### Calculated transverse speed of sound, volume per atom and longitudinal speed of sound for crystals that contain cadmium

The table below lists the transverse speed of sound, volume per atom and longitudinal speed of sound of 9 crystals that contain cadmium, all calculated with Stillinger-Weber in LAMMPS.

\begin{tabular}{lrrr}
\hline
crystal & transverse speed of sound (km/s) & volume per atom (Å³) & longitudinal speed of sound (km/s) \\
\hline
Zn4CdTeSe4 (Imm2) & 2.26 & 24.816 & 4.33 \\
Cd3HgSe3S (R3m) & 2.19 & 27.048 & 3.92 \\
CdHg2Te3 (Imm2) & 1.48 & 33.792 & 2.95 \\
Cd3Se2S (I-4m2) & 2.50 & 26.709 & 4.31 \\
Zn2Cd4Se3S3 (P3m1) & 2.62 & 24.518 & 4.64 \\
Cd2HgTe2S (Imm2) & 1.81 & 30.691 & 3.44 \\
ZnCd3Te3S (R3m) & 2.01 & 30.030 & 3.77 \\
Cd2SeS (Pmn2\_1) & 2.60 & 26.226 & 4.45 \\
Zn2Cd2HgTe5 (Cm) & 1.76 & 31.556 & 3.42 \\
\hline
\end{tabular}

When we compare the volume per atom with the longitudinal speed of sound, we see that a larger volume per atom usually comes with a lower longitudinal speed of sound. One case that goes against this is Cd2SeS compared with Zn4CdTeSe4. With a volume per atom of 26.226 Å³ against 24.816 Å³, Cd2SeS has the larger volume per atom, but its longitudinal speed of sound of 4.45 km/s is higher than the 4.33 km/s of Zn4CdTeSe4.